**A survey of crystals that contain germanium: computed minimum direct gaps**

For 15 crystals that contain germanium, the minimum direct gaps listed in the table are results of calculations carried out with VASP 6.6.1 at the HSE06 level. The structures had been optimised beforehand with PBE, a different method from that of the present calculations. The mean atomic mass given in the table is not a calculated result but follows directly from the chemical formula.

| crystal | structure | mean atomic mass (u) | minimum direct gap (eV) |
|---|---|---|---|
| HfSi2Ge3 | P3m1 | 75.42 | 0.91 |
| Mg2WGeO6 | R3 | 40.11 | 2.81 |
| Si5GeSn2 | Pm | 56.31 | 0.97 |
| TiGe3O8 | C2/m | 32.81 | 3.65 |
| Si2Ge3SnN8 | Pm | 36.06 | 3.45 |
| TiPtGe | half-Heusler | 105.19 | 2.51 |
| MgGeSn2O6 | R3 | 43.03 | 3.25 |
| GeSnO4 | Pmn2_1 | 42.56 | 2.39 |
| SiGe2Sn | Cm | 73.01 | 0.45 |
| SiGe5P8 | Pm | 45.64 | 0.31 |
| SiGeO4 | Pmn2_1 | 27.45 | 4.50 |
| Si8GeSn | R3m | 41.60 | 0.99 |
| SiGeO4 | P2_12_12 | 27.45 | 4.78 |
| Hf2GeN4 | P2_1/m | 69.38 | 2.57 |
| Ge2CO6 | C222 | 28.14 | 5.20 |

Taken together, the entries show the minimum direct gap falling as the mean atomic mass grows in most cases, so that a higher mean atomic mass mostly goes with a smaller minimum direct gap. One departure from the trend concerns TiPtGe and SiGe5P8. Although the mean atomic mass of TiPtGe is higher, at 105.19 u compared with 45.64 u, its minimum direct gap is larger, 2.51 eV against 0.31 eV. A further exception is found in Hf2GeN4 and Si8GeSn: Hf2GeN4 has the higher mean atomic mass (69.38 u against 41.60 u), yet its minimum direct gap of 2.57 eV is larger than the 0.99 eV of Si8GeSn.